### Maximum gap near the Fermi level and substitution energy in a set of point defects in crystals that contain zinc

We used GPAW 26.7.0 with r2SCAN to calculate the maximum gap near the Fermi level and substitution energy of 9 point defects in crystals that contain zinc. The table shows what came out.

```
crystal     crystal structure                      defect  max. gap near the Fermi level (eV)  substitution energy (eV)
Zn2CdSe3                 P3m1  Al-doped, cell of 24 atoms                                1.13                     1.002
MgZn5Te3S3                 Pm  Ga-doped, cell of 24 atoms                                1.12                     1.500
MgZn3O4                  P3m1   Y-doped, cell of 32 atoms                                1.48                    -0.281
Zn2Si2As3P                 C2   S-doped, cell of 32 atoms                                1.16                     0.818
LiZnPS4                   I-4  Si-doped, cell of 35 atoms                                3.10                     0.021
K4ZnAsP                   R3m  Cs-doped, cell of 28 atoms                                1.17                     0.177
ZnCd3Se4                P-43m  In-doped, cell of 32 atoms                                0.97                     1.050
Cu2ZnSnS4                 I-4  Ga-doped, cell of 32 atoms                                0.64                    -0.752
ZnHgSeS                  Pmm2  In-doped, cell of 32 atoms                                0.53                    -0.200
```

For these crystals, the maximum gap near the Fermi level does not follow the substitution energy in any obvious way. Looking at the maximum gap near the Fermi level, the two ends are Si-doped LiZnPS4 (3.10 eV) and In-doped ZnHgSeS (0.53 eV). On average, the maximum gap near the Fermi level is 1.81 eV for the 3 crystals that contain phosphorus and 0.98 eV for the rest.